### Point defects in crystals that contain silicon compared by distance to the site's neighbours and maximum atomic spin moment

We start from 11 point defects in crystals that contain silicon. For each of them the table gives the distance to the site's neighbours and maximum atomic spin moment, calculated at the r2SCAN level with the unnamed code.

| crystal | crystal structure | defect | mean distance to neighbours (Å) | max. spin moment of an atom (μB) |
|---|---|---|---|---|
| RuSi | P2_13 | 6.25% Ir | 2.71 | 0.13 |
| TiSiC2 | R3m | As-doped, cell of 48 atoms | 2.40 | 0.10 |
| MgSiN2 | Pna2_1 | Se-doped, cell of 32 atoms | 2.31 | 0.10 |
| ZnSiO3 | R-3 | Ag-doped, cell of 40 atoms | 2.13 | 0.46 |
| SiN2 | Pa-3 | Cl-doped, cell of 48 atoms | 2.10 | 0.27 |
| Si3N4 | P31c | Na-doped, cell of 56 atoms | 2.08 | 0.52 |
| ZrSiO4 | I4_1/a | In-doped, cell of 60 atoms | 2.01 | 0.08 |
| SiC | zinc blende | 3.7% V | 1.96 | 0.83 |
| SiO2 | rutile | V-doped, cell of 48 atoms | 1.88 | 0.87 |
| HfSiO4 | I4_1/amd | 25% Re | 1.87 | 1.37 |
| SiGeO4 | C222_1 | N-doped, cell of 24 atoms | 1.77 | 0.57 |

Compare the maximum atomic spin moment with the distance to the site's neighbours: where the first is larger, the second is usually smaller. Compare RuSi with 6.25% Ir with In-doped ZrSiO4. Although RuSi with 6.25% Ir has the larger maximum atomic spin moment of the two (0.13 μB against 0.08 μB), its distance to the site's neighbours of 2.71 Å is larger than the 2.01 Å of In-doped ZrSiO4. V-doped SiO2 and N-doped SiGeO4 likewise do not follow the pattern, because V-doped SiO2 combines the larger maximum atomic spin moment (0.87 μB versus 0.57 μB) with a distance to the site's neighbours that is larger (1.88 Å versus 1.77 Å). Of the crystals in the table, RuSi with 6.25% Ir has the largest distance to the site's neighbours, 2.71 Å, and N-doped SiGeO4 has the smallest, 1.77 Å. If we take only the 5 crystals that contain oxygen, we find a mean distance to the site's neighbours of 1.93 Å, compared with 2.26 Å for all others.